### Young's modulus, formation energy and volume per atom across crystals of space group P-4m2 that contain cobalt

The values below are calculated with PET-OMat-S in UPET 0.3.1 and cover the Young's modulus, formation energy and volume per atom of 8 crystals of space group P-4m2 that contain cobalt.

```
crystal      Young's modulus (GPa)  formation energy (eV/atom)  volume per atom (Å³)
La2CoCuSb4                    69.2                      -0.659                  24.7
Li2HfCoP2                     76.1                      -0.695                  16.1
Mn3In2Co3                     96.8                       0.162                  14.3
Fe3Co3Pb2C2                  164.1                       0.259                  11.9
Cd2Co3Ni3C2                  193.0                       0.054                  11.4
Mn4Co2SiSn                   222.8                      -0.169                  12.3
Ti3NbCo8                     252.4                      -0.273                  12.3
Mn4GaCo2Si                   262.7                      -0.280                  11.5
```

The data show a broad trend in which the volume per atom is smaller where the Young's modulus is higher. Compared with Cd2Co3Ni3C2, Ti3NbCo8 has a higher Young's modulus (252.4 GPa against 193.0 GPa) but a larger volume per atom (12.3 Å³ against 11.4 Å³), contrary to the trend. The highest Young's modulus belongs to Mn4GaCo2Si, with 262.7 GPa. At the other end, the Young's modulus of La2CoCuSb4 is lowest, with 69.2 GPa.